# Calculated volumes per atom for crystals of space group R-3m that contain sulfur

This table gives the volumes per atom of 14 crystals of space group R-3m that contain sulfur. The values are results of calculations with SevenNet-l3i5 in SevenNet. The mean atomic mass is not a result of the calculations. It follows directly from the formula.

| crystal | volume per atom (Å³) | mean atomic mass (u) |
|---|---|---|
| Cd2SeS | 22.284 | 84 |
| NaSnS2 | 22.673 | 51 |
| YAgS2 | 21.696 | 65 |
| Pb4SeS3 | 27.844 | 125 |
| KTiS2 | 21.187 | 38 |
| Gd2SeS | 23.477 | 106 |
| MgCdS2 | 19.487 | 50 |
| PbSnS2 | 26.012 | 98 |
| Fe2Ni3S2 | 12.640 | 50 |
| Pb2SeS | 28.583 | 131 |
| Rh3Pb2S2 | 19.671 | 112 |
| AgBiS2 | 22.654 | 95 |
| ScIn3Fe2S8 | 21.427 | 54 |
| Li2Pd3SO8 | 11.588 | 35 |

The volume per atom spans a range from 11.588 Å³ for Li2Pd3SO8 to 28.583 Å³ for Pb2SeS. On the whole, the volume per atom is larger where the mean atomic mass is higher. This is a tendency, not a law.

Rh3Pb2S2 is an exception. Its mean atomic mass is higher than that of NaSnS2 (112 u against 51 u). Yet its volume per atom, 19.671 Å³, is smaller than that of NaSnS2, 22.673 Å³. The crystals NaSnS2 and Fe2Ni3S2 have almost equal mean atomic mass (51 u and 50 u). Yet their volume per atom is clearly different (22.673 Å³ and 12.640 Å³). We may divide the table into two groups. The 4 crystals that contain selenium have a mean volume per atom of 25.547 Å³. The others have one of 19.904 Å³.